A table of point defects in crystals that contain phosphorus with their outward shift of the neighbours, maximum shift of a host atom and defect formation energy

For 14 point defects in crystals that contain phosphorus, the table gives the outward shift of the neighbours, maximum shift of a host atom and defect formation energy. These are calculated values, obtained with PBEsol in VASP.

```json
[
  {"crystal": "Ga6PN5", "crystal structure": "P3m1", "defect": "Ga vacancy (site 6 of 6), cell of 35 atoms", "mean outward shift of neighbours (Å)": 0.3, "max. shift of a host atom (Å)": 0.29, "defect formation energy (eV)": 4.588},
  {"crystal": "BP", "crystal structure": "zinc blende", "defect": "P-on-B antisite, cell of 32 atoms", "mean outward shift of neighbours (Å)": 0.2, "max. shift of a host atom (Å)": 0.22, "defect formation energy (eV)": 4.329},
  {"crystal": "Al2AsP", "crystal structure": "P-4m2", "defect": "Al-on-As antisite, cell of 32 atoms", "mean outward shift of neighbours (Å)": 0.1, "max. shift of a host atom (Å)": 0.18, "defect formation energy (eV)": 3.889},
  {"crystal": "In8As7P", "crystal structure": "I-42m", "defect": "In vacancy (next to 3 As and 1 P), cell of 31 atoms", "mean outward shift of neighbours (Å)": -0.3, "max. shift of a host atom (Å)": 0.41, "defect formation energy (eV)": 3.400},
  {"crystal": "Al2In2AsP3", "crystal structure": "Pm", "defect": "Al vacancy (next to 1 As and 3 P), cell of 31 atoms", "mean outward shift of neighbours (Å)": -0.6, "max. shift of a host atom (Å)": 2.16, "defect formation energy (eV)": 2.999},
  {"crystal": "Zn2PBr", "crystal structure": "R3m", "defect": "Br vacancy, cell of 27 atoms", "mean outward shift of neighbours (Å)": -0.6, "max. shift of a host atom (Å)": 1.46, "defect formation energy (eV)": 2.628},
  {"crystal": "AlInSbP", "crystal structure": "P3m1", "defect": "Al-on-P antisite, cell of 36 atoms", "mean outward shift of neighbours (Å)": 0.1, "max. shift of a host atom (Å)": 0.21, "defect formation energy (eV)": 2.579},
  {"crystal": "Al3AsP2", "crystal structure": "P3m1", "defect": "As-on-Al antisite (next to 1 As and 3 P), −1.2% biaxial strain in the (0001) plane, cell of 24 atoms", "mean outward shift of neighbours (Å)": 0.1, "max. shift of a host atom (Å)": 0.12, "defect formation energy (eV)": 2.435},
  {"crystal": "Ga4As3P", "crystal structure": "P-43m", "defect": "As-on-Ga antisite, cell of 32 atoms", "mean outward shift of neighbours (Å)": 0.1, "max. shift of a host atom (Å)": 0.22, "defect formation energy (eV)": 2.155},
  {"crystal": "In2AsP", "crystal structure": "Pmm2", "defect": "As-on-In antisite (site 4 of 6), cell of 24 atoms", "mean outward shift of neighbours (Å)": -0.1, "max. shift of a host atom (Å)": 0.06, "defect formation energy (eV)": 1.837},
  {"crystal": "In6SbAsP4", "crystal structure": "Pm", "defect": "Sb-on-In antisite (site 1 of 6), cell of 24 atoms", "mean outward shift of neighbours (Å)": 0.1, "max. shift of a host atom (Å)": 0.12, "defect formation energy (eV)": 1.804},
  {"crystal": "In4As3P", "crystal structure": "Amm2", "defect": "As-on-In antisite (next to 2 As and 2 P), cell of 32 atoms", "mean outward shift of neighbours (Å)": 0.0, "max. shift of a host atom (Å)": 0.04, "defect formation energy (eV)": 1.733},
  {"crystal": "In2SbP", "crystal structure": "P3m1", "defect": "Sb-on-In antisite (next to 3 P and 1 Sb), cell of 36 atoms", "mean outward shift of neighbours (Å)": 0.1, "max. shift of a host atom (Å)": 0.18, "defect formation energy (eV)": 1.348},
  {"crystal": "In4AsPN2", "crystal structure": "I-42m", "defect": "As-on-P antisite, cell of 32 atoms", "mean outward shift of neighbours (Å)": 0.1, "max. shift of a host atom (Å)": 0.06, "defect formation energy (eV)": 0.243}
]
```

The defect formation energy is highest for the Ga vacancy in Ga6PN5, at 4.588 eV, and lowest for the As-on-P antisite in In4AsPN2, at 0.243 eV. As a rule of thumb, a higher defect formation energy goes with a larger maximum shift of a host atom in this table, with some exceptions. The P-on-B antisite in BP and the Br vacancy in Zn2PBr go against the tendency. Although the defect formation energy of the P-on-B antisite in BP is higher (4.329 eV versus 2.628 eV), its maximum shift of a host atom is smaller than that of the Br vacancy in Zn2PBr (0.22 Å versus 1.46 Å). The Br vacancy in Zn2PBr and the Al-on-P antisite in AlInSbP have nearly the same defect formation energy, 2.628 eV and 2.579 eV, but clearly different maximum shifts of a host atom: 1.46 Å and 0.21 Å. The defects are neutral, and their energies refer to atoms exchanged with the pure elements.